**Electron affinity and band gap for a set of films that contain selenium**

For 8 films that contain selenium, electron affinity and band gap were calculated with VASP 6.6.1 at the r2SCAN+D3(BJ) level, and the results are collected below. All structures come from an earlier relaxation with r2SCAN.

| crystal | crystal structure | film | electron affinity (eV) | band gap (eV) |
|---|---|---|---|---|
| SnSeS(110) | Imma | 10.6 Å | 5.2 | 0.85 |
| MgHgSe2(11-20) | R3m | 10.7 Å | 4.4 | 1.48 |
| ZnHgSeS(11-20) | R3m | 8.1 Å | 4.4 | 1.55 |
| Cd3Se2S(100) | I-4m2 | 8.6 Å | 4.2 | 1.83 |
| Zn3TeSeS(100) | Imm2 | 8.1 Å | 3.5 | 2.01 |
| BiSeI(010) | Pnma | 4.2 Å | 4.0 | 2.37 |
| Zn2TeSe(11-20) | P3m1 | 8.4 Å | 3.4 | 2.41 |
| Mg3HgSe2S2(11-20) | P3m1 | 4.1 Å | 3.3 | 2.96 |

With some exceptions, the crystals whose electron affinity is larger show a smaller band gap. For BiSeI(010) and Zn3TeSeS(100), things go the other way: BiSeI(010) leads in electron affinity with 4.0 eV against 3.5 eV, but its band gap is larger, at 2.37 eV compared with 2.01 eV. For electron affinity, the range runs from 3.3 eV for Mg3HgSe2S2(11-20) up to 5.2 eV for SnSeS(110).